This table gives entropy at 298 K and estimated Vickers hardness for 9 crystals of space group Imm2 that contain phosphorus. The values are not measured. They were calculated with PET-OMAD-S, using UPET.

\begin{tabular}{lrr}
\hline
crystal & entropy at 298 K (J/(K·mol of atoms)) & estimated Vickers hardness (GPa) \\
\hline
B3PN2 & 6 & 32 \\
AlB2P3 & 14 & 13 \\
Al3AsP2 & 24 & 6 \\
AlGaInP3 & 28 & 5 \\
Ga3AsP2 & 29 & 6 \\
Ga2InP3 & 29 & 6 \\
Al3Sb2P & 30 & 5 \\
In3AsP2 & 34 & 4 \\
In3Sb2P & 41 & 3 \\
\hline
\end{tabular}

In3Sb2P has the highest entropy at 298 K, 41 J/(K·mol of atoms). B3PN2 has the lowest, 6 J/(K·mol of atoms). The entropy at 298 K and the estimated Vickers hardness tend to move in opposite directions: a higher entropy at 298 K usually goes with a lower estimated Vickers hardness. Ga3AsP2 and AlGaInP3 do not follow this tendency. Ga3AsP2 has the higher entropy at 298 K (29 J/(K·mol of atoms) against 28 J/(K·mol of atoms)), but its estimated Vickers hardness is higher (6 GPa against 5 GPa). The 4 crystals that contain indium have a mean entropy at 298 K of 33 J/(K·mol of atoms). The mean for the other crystals is 21 J/(K·mol of atoms).